Computed maximum atomic spin moments for a set of crystals of space group P-62m

For 11 crystals of space group P-62m we collect here the maximum atomic spin moments, obtained from calculations with PBE in FLEUR MaX-R8.1. The geometries used here come from an earlier relaxation with PBEsol. The mean atomic mass is included for reference. It comes from the formula, not from the calculations.

| crystal | mean atomic mass (u) | max. spin moment of an atom (μB) |
|---|---|---|
| MnRuAs | 76.98 | 3.6 |
| CrNiAs | 61.87 | 2.7 |
| MnCoP | 48.28 | 2.6 |
| Mn2P | 46.95 | 2.5 |
| Fe2P | 47.55 | 2.1 |
| HfMnB | 81.41 | 1.6 |
| Ta2CrN3 | 75.99 | 1.5 |
| Zr3HfCr2N6 | 53.35 | 1.2 |
| Co2Rh3Ru7 | 94.51 | 0.6 |
| TiCoGe | 59.81 | 0.1 |
| Ti3Co3SiGe2 | 54.86 | 0.0 |

The maximum atomic spin moment spans a range from 0.0 μB for Ti3Co3SiGe2 to 3.6 μB for MnRuAs. No clear connection between the mean atomic mass and the maximum atomic spin moment emerges from these data. For the 4 crystals that contain manganese, the maximum atomic spin moment averages 2.6 μB. The other crystals in the table average 1.2 μB. Although MnRuAs and Ta2CrN3 share nearly the same mean atomic mass (76.98 u versus 75.99 u), they differ clearly in maximum atomic spin moment, at 3.6 μB and 1.5 μB.